Calculations with PET-OMat-S in UPET 0.3.1 supplied the distance to the site's neighbours and substitution energy of the 8 bromine-doped crystals that contain tellurium shown in the table.

```
crystal      crystal structure                                                                defect  mean distance to neighbours (Å)  substitution energy (eV)
PtTe                      R-3m    Br-doped, +1% biaxial strain in the (0001) plane, cell of 28 atoms                             2.66                      0.28
Zn2BeHgTe4                Pmm2                                            Br-doped, cell of 32 atoms                             2.96                     -0.06
PdTe2                CdI2 type  Br-doped, +0.8% biaxial strain in the (0001) plane, cell of 27 atoms                             2.77                     -0.08
GaTe                         –                                     Br-doped, sheet, cell of 36 atoms                             2.76                     -0.16
BiSb3Te6                     –                                     Br-doped, sheet, cell of 20 atoms                             3.08                     -0.37
SnPbTeSe                   R3m                                            Br-doped, cell of 28 atoms                             3.32                     -0.56
GeSb2Te2Se2               R-3m                                            Br-doped, cell of 28 atoms                             3.27                     -0.67
GeSnSb2Te5                  Cm                                            Br-doped, cell of 36 atoms                             3.15                     -0.88
```

The substitution energy is highest for Br-doped PtTe, with 0.28 eV, and lowest for Br-doped GeSnSb2Te5, with -0.88 eV. On the whole, the distance to the site's neighbours falls as the substitution energy rises, though the trend admits exceptions.

One departure from the trend concerns Br-doped Zn2BeHgTe4 and Br-doped GaTe. The substitution energy is -0.06 eV for Br-doped Zn2BeHgTe4 and -0.16 eV for Br-doped GaTe, while the distance to the site's neighbours is 2.96 Å and 2.76 Å respectively, so the distance to the site's neighbours of Br-doped Zn2BeHgTe4 is larger. Of the entries, 3 contain antimony. Their substitution energy averages -0.64 eV, against -0.12 eV for the others.